What follows is a table of density of states near the Fermi level, change in volume per atom and substitution energy for 7 point defects in crystals that contain bismuth, computed with PBEsol in VASP.

```
crystal    crystal structure                      defect  DOS within 0.4 eV of the Fermi level (states/eV per atom)  change in volume (%)  substitution energy (eV)
In3Bi3S8                R-3m  Zn-doped, cell of 28 atoms                                                        0.2                 −2.37                     −0.12
AuSnBi                  P3m1  Sb-doped, cell of 27 atoms                                                        0.5                 −0.09                      0.03
Bi2Se               I4_1/amd  Te-doped, cell of 24 atoms                                                        0.3                  1.13                      0.25
PtBiSb                    R3  Pb-doped, cell of 24 atoms                                                        0.3                  0.68                      0.72
PtBi2                   P31m  In-doped, cell of 27 atoms                                                        0.4                 −0.50                      0.05
NdBi2BrO4             P4/mmm  Pb-doped, cell of 32 atoms                                                        0.6                  0.09                     −0.07
GaBi             zinc blende  Ge-doped, cell of 32 atoms                                                        0.1                  0.53                      0.56
```

The substitution energy and the change in volume per atom mostly move together in this table, with a higher substitution energy usually meaning a larger change in volume per atom. An example that does not fit is In-doped PtBi2, whose substitution energy of 0.05 eV is higher than the −0.07 eV of Pb-doped NdBi2BrO4, while its change in volume per atom, at −0.50 %, is smaller than the 0.09 % of Pb-doped NdBi2BrO4. Te-doped Bi2Se has the largest change in volume per atom in the table, at 1.13 %. The smallest change in volume per atom belongs to Zn-doped In3Bi3S8, at −2.37 %.

We treat the defects as neutral, and the energies assume atoms are exchanged with the pure elements.